# On the band gap, elastic constant C33 and lattice parameter c of crystals of space group P4_2/nmc

Calculations with r2SCAN+D3(BJ) in the unnamed code gave the band gap, elastic constant C33 and lattice parameter c listed here for 7 crystals of space group P4_2/nmc.

| crystal | band gap (eV) | C33 (GPa) | c (Å) |
|---|---|---|---|
| SnS2 | 1.404 | 24.1 | 10.9957 |
| GeS2 | 1.547 | 27.8 | 11.0215 |
| SiS2 | 1.924 | 29.8 | 11.0577 |
| CuI2 | 0.000 | 20.7 | 12.2479 |
| HgI2 | 1.507 | 14.8 | 12.5649 |
| ZnI2 | 2.906 | 17.1 | 12.5668 |
| MgI2 | 3.988 | 14.2 | 12.8183 |

As a tendency, crystals with a larger lattice parameter c showed a lower elastic constant C33. A counterexample was SiS2 compared with SnS2. Its lattice parameter c of 11.0577 Å exceeded the 10.9957 Å of SnS2, but its elastic constant C33 of 29.8 GPa was higher than the 24.1 GPa of SnS2. For elastic constant C33, the extremes were SiS2 at 29.8 GPa and MgI2 at 14.2 GPa. For the crystals that contain sulfur, 3 in all, the mean elastic constant C33 came to 27.2 GPa. The others averaged 16.7 GPa. The elastic constant C33 decreased steadily along SiS2 29.8 GPa, GeS2 27.8 GPa, SnS2 24.1 GPa, where only one element changed down its group.